### Table of mean nearest-neighbour distance and surface energy for films with (010) faces

I calculated the mean nearest-neighbour distance and surface energy of 17 films with (010) faces with MACE-MPA-0, using MACE 0.3.16, and collected the results in the table below.

```
crystal,crystal structure,film,mean nearest-neighbour distance (Å),surface energy (J/m²)
Y2Mn2AlSb(010),Amm2,5.9 Å,2.7299,1.1
NiPdSi2(010),Pmc2_1,17.8 Å,2.3479,1.7
CuAsS(010),Pnma,3.8 Å,2.2255,0.3
Ge2N2O(010),Cmc2_1,8.7 Å,1.7850,1.4
AlGa3Sb4(010),Cm,6.5 Å,2.6457,0.4
VGeO4(010),Cmmm,9.7 Å,1.8775,0.6
AlIn4SbP4(010),Cm,8.4 Å,2.5003,0.5
CrIn2TeO8(010),Cmmm,3.4 Å,1.9874,0.7
NiRuGe2(010),Pmc2_1,18.5 Å,2.4182,2.1
Al3InAs4(010),Cm,8.2 Å,2.4781,0.6
TaAlO4(010),Pbcn,5.6 Å,1.8167,0.7
Li2NbSbO6(010),Amm2,10.0 Å,1.9263,0.2
Ti3CN2(010),C2/c,9.0 Å,2.0629,3.1
Cu2SnS3(010),Cc,11.4 Å,2.3083,0.4
NiPdSiGe(010),Pmn2_1,17.2 Å,2.3882,1.2
Pt2SiGe(010),P2_1/m,3.7 Å,2.4266,0.9
Ti2N2O(010),Cc,7.7 Å,1.8964,1.3
```

In this table Ti3CN2(010) reaches the highest surface energy, 3.1 J/m², while Li2NbSbO6(010) has the lowest surface energy, 0.2 J/m². Knowing the mean nearest-neighbour distance of a crystal in this table tells little about its surface energy. NiRuGe2(010) and Pt2SiGe(010) show how far apart the surface energy can be at nearly equal mean nearest-neighbour distance: 2.4182 Å and 2.4266 Å for the mean nearest-neighbour distance, 2.1 J/m² and 0.9 J/m² for the surface energy.